Computed mean nearest-neighbour distance and minimum optical phonon frequency for crystals of space group I4/mmm that contain nickel

This entry gives the calculated mean nearest-neighbour distance and minimum optical phonon frequency for 9 crystals of space group I4/mmm that contain nickel, obtained with PBEsol in the unnamed code.

| crystal | mean nearest-neighbour distance (Å) | min. optical phonon at Γ (cm⁻¹) |
|---|---|---|
| Al7Ni | 2.6959 | 79.02 |
| Fe2NiPt5 | 2.6869 | 60.93 |
| NiAgRu2 | 2.5880 | 147.48 |
| NiCu2Ag | 2.5794 | 148.58 |
| NiCu2Pt | 2.5682 | 144.88 |
| Al2NiPt | 2.5258 | 83.80 |
| FeNi2 | 2.4628 | 184.56 |
| Ga4Ni | 2.4162 | 76.87 |
| Zn4Ni | 2.3914 | 73.01 |

The mean nearest-neighbour distance ranges from 2.3914 Å for Zn4Ni to 2.6959 Å for Al7Ni. The table reveals no clear link between the mean nearest-neighbour distance and the minimum optical phonon frequency.